Scope: 11 films that contain germanium. Quantities: ionisation energy and mean nearest-neighbour distance. All were calculated with HSE06 in the unnamed code.

\begin{tabular}{lrrrr}
\hline
crystal & crystal structure & film & ionisation energy (eV) & mean nearest-neighbour distance (Å) \\
\hline
HfGeO4(101) & I4\_1/a & 4.4 Å & 8.114 & 1.788 \\
CdGeN2(010) & Pna2\_1 & 3.4 Å & 6.171 & 1.851 \\
GeO2(10-11) & P3\_121 & 3.4 Å & 7.861 & 1.851 \\
SrGeF6(110) & Fm-3m & 8.9 Å & 9.350 & 1.868 \\
ZnGeO3(10-11) & R-3 & 4.1 Å & 7.397 & 1.876 \\
Ag2GeTeS2(010) & Imm2 & 5.9 Å & 5.537 & 2.356 \\
CuGe2As3(010) & Cc & 11.9 Å & 4.736 & 2.367 \\
Zn2GeSnAs4(100) & I-4 & 14.4 Å & 5.361 & 2.456 \\
Ga2GeTe(110) & I-42d & 4.2 Å & 5.388 & 2.495 \\
MgAg2GeTe4(100) & I-42m & 6.3 Å & 5.937 & 2.645 \\
In2GeTe(110) & I-42d & 6.8 Å & 4.952 & 2.710 \\
\hline
\end{tabular}

In2GeTe(110) has the largest mean nearest-neighbour distance in the table, at 2.710 Å. HfGeO4(101) has the smallest, at 1.788 Å. Crystals with a higher ionisation energy mostly have a smaller mean nearest-neighbour distance. The trend fails for MgAg2GeTe4(100) and CuGe2As3(010). Of the two, MgAg2GeTe4(100) has the higher ionisation energy, at 5.937 eV against 4.736 eV. Yet its mean nearest-neighbour distance of 2.645 Å is larger than the 2.367 Å of CuGe2As3(010).